Results for crystals that contain barium: band gap and maximum zone-centre phonon frequency without LO shift

Computed values of the band gap and maximum zone-centre phonon frequency without LO shift are given for 11 crystals that contain barium. We used PBEsol within Quantum ESPRESSO 7.5.

| crystal | structure | band gap (eV) | max. phonon at Γ, no LO shift (cm⁻¹) |
|---|---|---|---|
| Ba2HfTiO6 | P4mm | 2.5 | 758.8 |
| BaHfTe3 | Pnma | 0.2 | 175.3 |
| BaZn | CsCl type | 0.0 | 108.8 |
| BaPb | Cmcm | 0.0 | 103.1 |
| Ba2SrSi6 | P-3m1 | 0.0 | 419.5 |
| Ba2CaWO6 | I4/m | 2.9 | 818.1 |
| Ba2LaSbO6 | R-3 | 4.1 | 700.2 |
| BaAl4 | I4/mmm | 0.0 | 341.9 |
| Ba2CaMoO6 | Fm-3m | 2.1 | 805.6 |
| BaPd5 | P6/mmm | 0.0 | 234.4 |
| Ba3SeS2 | P-6m2 | 2.0 | 242.3 |

The mean band gap is 2.9 eV over the 4 crystals that contain oxygen. It is 0.3 eV over the remaining crystals. Crystals with a higher maximum zone-centre phonon frequency without LO shift tend to have a larger band gap. The trend is not strict. An exception appears for Ba2SrSi6 and BaHfTe3. Their maximum zone-centre phonon frequencies without LO shift are 419.5 cm⁻¹ and 175.3 cm⁻¹, so the maximum zone-centre phonon frequency without LO shift of Ba2SrSi6 is higher. Their band gaps are 0.0 eV and 0.2 eV, so the band gap of Ba2SrSi6 is smaller.